This section reports the band gap, volume per atom and formation energy of 9 crystals of space group C2. The values were computed at the PBEsol level using VASP.

\begin{tabular}{lrrr}
\hline
crystal & band gap (eV) & volume per atom (Å³) & formation energy (eV/atom) \\
\hline
Sc2B3N5 & 1.70 & 8.65 & -1.31 \\
AlInHgTe2S2 & 0.73 & 28.60 & -0.46 \\
Zn2Cu4GeSnSe8 & 0.00 & 22.09 & -0.35 \\
Sc2GaInSi4O14 & 3.85 & 11.35 & -2.82 \\
ScAlSi2O7 & 4.68 & 10.48 & -3.11 \\
LuYMg & 0.00 & 27.26 & 0.06 \\
Zn3SiGe2P6 & 0.33 & 19.34 & -0.21 \\
MgZn4CdTe6 & 1.23 & 29.83 & -0.46 \\
ZnAlInTe2S2 & 0.90 & 26.84 & -0.56 \\
\hline
\end{tabular}

The table shows a tendency for the band gap to decrease as the formation energy increases. The tendency does not hold for Zn3SiGe2P6 and Zn2Cu4GeSnSe8. Of the two, Zn3SiGe2P6 has the higher formation energy, at -0.21 eV/atom compared with -0.35 eV/atom. Its band gap, however, is larger: 0.33 eV compared with 0.00 eV. A mean band gap of 3.41 eV is found for the 3 crystals that contain scandium. The rest of the table gives a mean of 0.53 eV.